Using the unnamed code with HSEsol, the minimum direct gaps were calculated for 10 crystals of three elements, and the results are gathered in the table. The geometries were taken from an earlier relaxation carried out with PBE. The mean atomic mass is included for reference. It follows from the formula and is not an outcome of the calculations.

| crystal | structure | minimum direct gap (eV) | mean atomic mass (u) |
|---|---|---|---|
| ZrTiO4 | P4/mmm | 2.9 | 34 |
| Ga2HgS4 | P-42m | 2.1 | 67 |
| AgBiO2 | P4mm | 1.5 | 87 |
| TiSn3O8 | Immm | 3.3 | 44 |
| La4N3F3 | P2/m | 2.0 | 65 |
| Rb2NiTe2 | Immm | 2.1 | 97 |
| Al3InN4 | P3m1 | 2.4 | 31 |
| HfTiO4 | P-4m2 | 3.9 | 48 |
| In4As3P | Cmm2 | 0.3 | 89 |
| SiGeO4 | P-42_1m | 4.5 | 27 |

Looking down the table, the crystals with a larger minimum direct gap mostly show a lower mean atomic mass. Still, there are departures from the trend, such as HfTiO4 and Al3InN4. Here HfTiO4 has the larger minimum direct gap, at 3.9 eV against 2.4 eV, while its mean atomic mass is higher, at 48 u against 31 u. Likewise, the minimum direct gap of Rb2NiTe2 (2.1 eV) is larger than that of AgBiO2 (1.5 eV), even though the mean atomic mass of Rb2NiTe2 is higher: 97 u against 87 u. The mean minimum direct gap is 3.2 eV among the 5 crystals that contain oxygen and 1.8 eV among the rest.